## Overview of the calculated formation energy and mean nearest-neighbour distance of crystals that contain copper

The formation energy and mean nearest-neighbour distance reported here for 9 crystals that contain copper are calculated values. They were obtained with VASP, using r2SCAN.

| crystal | structure | formation energy (eV/atom) | mean nearest-neighbour distance (Å) |
|---|---|---|---|
| Al9CuAg2 | P4/mmm | 0.04 | 2.78 |
| Ba2Cu3AgO4 | C2/m | -1.48 | 2.00 |
| AlCdCuO3 | P3m1 | -1.64 | 2.05 |
| MgCu4S5 | I-4 | -0.51 | 2.26 |
| CuAu3Sn4 | P2/m | -0.10 | 2.74 |
| In2CuO4 | spinel | -1.39 | 2.07 |
| In2CuAg | Pmm2 | 0.10 | 2.82 |
| Cu5Mo | R-3c | 0.31 | 2.55 |
| Cu3Pb | R-3m | 0.15 | 2.61 |

- In general, a higher formation energy is accompanied by a larger mean nearest-neighbour distance.
- This trend is not followed by Cu5Mo and Al9CuAg2. For Cu5Mo, the formation energy is 0.31 eV/atom and the mean nearest-neighbour distance is 2.55 Å, while for Al9CuAg2 they are 0.04 eV/atom and 2.78 Å. Thus the formation energy of Cu5Mo is higher, but its mean nearest-neighbour distance is smaller.
- The formation energy is highest for Cu5Mo (0.31 eV/atom) and lowest for AlCdCuO3 (-1.64 eV/atom).